The table lists the maximum shift of a host atom, defect formation energy and outward shift of the neighbours of 10 point defects in crystals that contain potassium. All values were calculated with PBEsol in the unnamed code.

| crystal | crystal structure | defect | max. shift of a host atom (Å) | defect formation energy (eV) | mean outward shift of neighbours (Å) |
|---|---|---|---|---|---|
| KLi4NbO5 | P-1 | Li-on-Nb antisite, cell of 44 atoms | 0.414 | 12.403 | 0.018 |
| K2BrCl | P4/mmm | K vacancy (next to 2 Br and 4 Cl), cell of 31 atoms | 0.188 | 5.097 | 0.134 |
| KBiS2 | R-3m | Bi vacancy, cell of 27 atoms | 0.229 | 4.853 | 0.192 |
| K2PtCl4 | P4/mmm | K vacancy, cell of 27 atoms | 0.150 | 4.132 | 0.067 |
| KBi2SbO6 | R3 | K vacancy, cell of 39 atoms | 0.272 | 3.406 | -0.004 |
| CsKTl2O2 | P-1 | K vacancy, cell of 35 atoms | 0.275 | 2.285 | 0.244 |
| KPd2O3 | R-3m | O vacancy, cell of 23 atoms | 0.155 | 2.257 | -0.080 |
| K4ZnP2 | R-3m | Zn vacancy, +1% biaxial strain in the (0001) plane, cell of 27 atoms | 1.008 | 1.848 | -1.008 |
| KNi2Se2 | I4/mmm | K vacancy, cell of 24 atoms | 0.097 | 1.727 | -0.015 |
| KCd4P3 | R-3m | P-on-Cd antisite (3-fold site), −3% biaxial strain in the (0001) plane, cell of 32 atoms | 0.182 | 1.315 | -0.149 |

A trend links the two properties. When the defect formation energy is higher, the outward shift of the neighbours is usually larger as well. Compare the Li-on-Nb antisite in KLi4NbO5 with the K vacancy in CsKTl2O2. The defect formation energy of the Li-on-Nb antisite in KLi4NbO5 is higher, at 12.403 eV against 2.285 eV. But its outward shift of the neighbours is smaller, at 0.018 Å against 0.244 Å. The outward shift of the neighbours is largest for the K vacancy in CsKTl2O2, at 0.244 Å, and smallest for the Zn vacancy in K4ZnP2, at -1.008 Å.